### Calculated values of volume per atom and degree of spin polarisation near the Fermi level, crystals that contain iron

For 11 crystals that contain iron, the volume per atom and degree of spin polarisation near the Fermi level were calculated with r2SCAN in the unnamed plane-wave code. The results are given below. Mean atomic masses are taken from the chemical formulas, not from the calculations.

```json
[
  {"crystal": "ZnFeO2 (P4/mmm)", "volume per atom (Å³)": 9.8, "degree of spin polarisation (%)": 98, "mean atomic mass (u)": 38.3},
  {"crystal": "SrFeO2 (P4/mmm)", "volume per atom (Å³)": 13.7, "degree of spin polarisation (%)": 100, "mean atomic mass (u)": 43.9},
  {"crystal": "FeNi (P4/mmm)", "volume per atom (Å³)": 11.2, "degree of spin polarisation (%)": 55, "mean atomic mass (u)": 57.3},
  {"crystal": "Fe5Co3Ni2 (Cmmm)", "volume per atom (Å³)": 11.5, "degree of spin polarisation (%)": 71, "mean atomic mass (u)": 57.3},
  {"crystal": "FeCo3 (Cu3Au type)", "volume per atom (Å³)": 11.1, "degree of spin polarisation (%)": 55, "mean atomic mass (u)": 58.2},
  {"crystal": "FeCu3 (Cu3Au type)", "volume per atom (Å³)": 11.8, "degree of spin polarisation (%)": 74, "mean atomic mass (u)": 61.6},
  {"crystal": "FePbO2 (P4/mmm)", "volume per atom (Å³)": 14.1, "degree of spin polarisation (%)": 92, "mean atomic mass (u)": 73.8},
  {"crystal": "FeMo (CsCl type)", "volume per atom (Å³)": 13.7, "degree of spin polarisation (%)": 15, "mean atomic mass (u)": 75.9},
  {"crystal": "MnFe2Co2NiPdPt (R3m)", "volume per atom (Å³)": 12.9, "degree of spin polarisation (%)": 54, "mean atomic mass (u)": 80.6},
  {"crystal": "FePd3 (Cu3Au type)", "volume per atom (Å³)": 14.4, "degree of spin polarisation (%)": 45, "mean atomic mass (u)": 93.8},
  {"crystal": "InFeAgPd (F-43m)", "volume per atom (Å³)": 16.4, "degree of spin polarisation (%)": 42, "mean atomic mass (u)": 96.2}
]
```

- Of the crystals in the table, SrFeO2 has the highest degree of spin polarisation near the Fermi level, at 100 %, and FeMo has the lowest degree of spin polarisation near the Fermi level, at 15 %.
- Ranked by degree of spin polarisation near the Fermi level, the crystals largely fall in the reverse order in mean atomic mass, but the match is not exact.
- One exception is FePbO2 compared with FeNi. Its degree of spin polarisation near the Fermi level of 92 % exceeds the 55 % of FeNi, while its mean atomic mass of 73.8 u is higher than the 57.3 u of FeNi.
- FePd3 and FeMo also run against the tendency. The degree of spin polarisation near the Fermi level of FePd3 is higher, at 45 % compared with 15 %, but its mean atomic mass, 93.8 u, is higher than that of FeMo (75.9 u).
- A close match in degree of spin polarisation near the Fermi level (55 % for FeNi, 54 % for MnFe2Co2NiPdPt) does not carry over to mean atomic mass, which is 57.3 u for FeNi and 80.6 u for MnFe2Co2NiPdPt.
- Splitting the table, the 3 crystals that contain oxygen give a mean degree of spin polarisation near the Fermi level of 97 % and the others a mean of 51 %.